**Table of distance to the site's neighbours and change in volume per atom for antimony-doped crystals**

These are my PBE results from VASP for 12 antimony-doped crystals, listing the distance to the site's neighbours and change in volume per atom of each.

```
crystal	crystal structure	defect	mean distance to neighbours (Å)	change in volume (%)
SiO2	R32	Sb-doped, cell of 27 atoms	1.993	5.1
Zn2SiO4	I-42d	Sb-doped, cell of 28 atoms	2.275	4.6
Ge3N4	Fd-3m	Sb-doped, cell of 28 atoms	2.078	4.1
Pt4SiGe	C2/m	Sb-doped, cell of 24 atoms	2.667	3.4
MoN	P6_3/mmc	Sb-doped, cell of 32 atoms	2.402	2.8
SiGe2Sn	Pm	Sb-doped, cell of 24 atoms	2.762	2.7
TaNbCN	R3m	Sb-doped, cell of 28 atoms	2.313	2.2
CaLi3MnN3	R-3	Sb-doped, cell of 32 atoms	2.504	1.6
Si5Ge	P3m1	Sb-doped, cell of 36 atoms	2.591	1.5
Si7Ge	R3	Sb-doped, cell of 32 atoms	2.630	1.3
Pb2SeS	R-3m	Sb-doped, cell of 28 atoms	3.111	0.2
Mg2Cd3Te5	R3m	Sb-doped, cell of 30 atoms	2.799	-0.2
```

Sb-doped Pb2SeS has the largest distance to the site's neighbours in the table at 3.111 Å, and Sb-doped SiO2 has the smallest distance to the site's neighbours at 1.993 Å. As a rough trend, the entries with a larger change in volume per atom have a smaller distance to the site's neighbours. One case that doesn't fit is Sb-doped Pt4SiGe compared with Sb-doped TaNbCN. The change in volume per atom of Sb-doped Pt4SiGe is 3.4 % and that of Sb-doped TaNbCN is 2.2 %, but the distance to the site's neighbours of Sb-doped Pt4SiGe (2.667 Å) is larger than the 2.313 Å of Sb-doped TaNbCN. The 4 crystals that contain nitrogen have a mean distance to the site's neighbours of 2.324 Å, the others one of 2.603 Å.